### Estimated Vickers hardness and elastic constant C13 of crystals that contain nitrogen

Below, 6 crystals that contain nitrogen are compared by their estimated Vickers hardness and elastic constant C13. Every entry is a calculated result, obtained with PBEsol in ABINIT.

\begin{tabular}{lrrr}
\hline
crystal & structure & estimated Vickers hardness (GPa) & C13 (GPa) \\
\hline
Al3P2N & P3m1 & 7.23 & 58.8 \\
B2PN & P3m1 & 29.17 & 60.6 \\
AlGa2P2N & I-4m2 & 8.49 & 79.0 \\
AlGaInN3 & P3m1 & 12.38 & 87.3 \\
Ga2InN3 & I-4m2 & 12.46 & 137.8 \\
B3PN2 & I-4m2 & 38.32 & 142.9 \\
\hline
\end{tabular}

A higher estimated Vickers hardness usually goes together with a higher elastic constant C13 in this table. The tendency does not hold for B2PN and AlGaInN3. Of the two, B2PN has the higher estimated Vickers hardness, at 29.17 GPa compared with 12.38 GPa. Its elastic constant C13, however, is lower: 60.6 GPa compared with 87.3 GPa. The estimated Vickers hardness hardly separates AlGaInN3 (12.38 GPa) from Ga2InN3 (12.46 GPa). The elastic constant C13 does, with 87.3 GPa against 137.8 GPa.